### Crystals of space group P-4m2 that contain antimony compared by elastic constant C12, elastic constant C33 and lattice parameter a

Below are 9 crystals of space group P-4m2 that contain antimony with their elastic constant C12, elastic constant C33 and lattice parameter a, all computed at the PBEsol level using the unnamed plane-wave code.

| crystal | C12 (GPa) | C33 (GPa) | a (Å) |
|---|---|---|---|
| V2AgSb3 | 100.8 | 196 | 3.781 |
| Ta2AgSb3 | 121.1 | 256 | 3.830 |
| Zr2AlSb3 | 68.8 | 189 | 3.905 |
| Hf2AgSb3 | 97.2 | 171 | 3.952 |
| AlGa3Sb4 | 20.5 | 81 | 4.336 |
| GaIn3Sb2As2 | 31.2 | 73 | 4.384 |
| Al2GaInSb4 | 21.8 | 75 | 4.411 |
| AlGaIn2Sb4 | 22.8 | 66 | 4.482 |
| In2Ag2SnSb | 68.2 | 78 | 4.707 |

On the whole, entries whose lattice parameter a is larger show a lower elastic constant C33. Compare In2Ag2SnSb and GaIn3Sb2As2: In2Ag2SnSb has the larger lattice parameter a, 4.707 Å against 4.384 Å, yet its elastic constant C33 of 78 GPa is higher than the 73 GPa found for GaIn3Sb2As2. Averaged over the 4 entries that contain indium, the lattice parameter a is 4.496 Å. For the rest it is 3.961 Å.